## Calculated lattice parameter a, maximum zone-centre phonon frequency without LO shift and bulk modulus of crystals of space group Pm that contain oxygen

The lattice parameter a, maximum zone-centre phonon frequency without LO shift and bulk modulus of the 6 crystals of space group Pm that contain oxygen in the following table are calculated values, obtained with rVV10 as implemented in the unnamed plane-wave code.

```
crystal    a (Å)  max. phonon at Γ, no LO shift (cm⁻¹)  bulk modulus (GPa)
Cu2C2SN2O  3.672                               2152.86                  16
Au2C2SN2O  3.440                               2166.29                  17
Ag2C2SN2O  3.624                               2138.53                  17
BiSbAs2O8  4.823                                835.04                  47
WMo3O12    3.907                               1007.95                  61
WMoO6      3.876                               1001.34                  65
```

At one end of the range stands Au2C2SN2O, whose maximum zone-centre phonon frequency without LO shift of 2166.29 cm⁻¹ is the highest in the table, and at the other end BiSbAs2O8, with 835.04 cm⁻¹. There is a general tendency for the lattice parameter a to be smaller in crystals whose maximum zone-centre phonon frequency without LO shift is higher. Cu2C2SN2O and Ag2C2SN2O go against this: Cu2C2SN2O has the higher maximum zone-centre phonon frequency without LO shift of the two (2152.86 cm⁻¹ against 2138.53 cm⁻¹), yet its lattice parameter a is larger (3.672 Å against 3.624 Å). The maximum zone-centre phonon frequency without LO shift varies without a consistent direction in the series Cu2C2SN2O 2152.86 cm⁻¹, Ag2C2SN2O 2138.53 cm⁻¹, Au2C2SN2O 2166.29 cm⁻¹. Taken separately, the 3 crystals that contain sulfur average 2152.56 cm⁻¹ in maximum zone-centre phonon frequency without LO shift, and the rest average 948.11 cm⁻¹.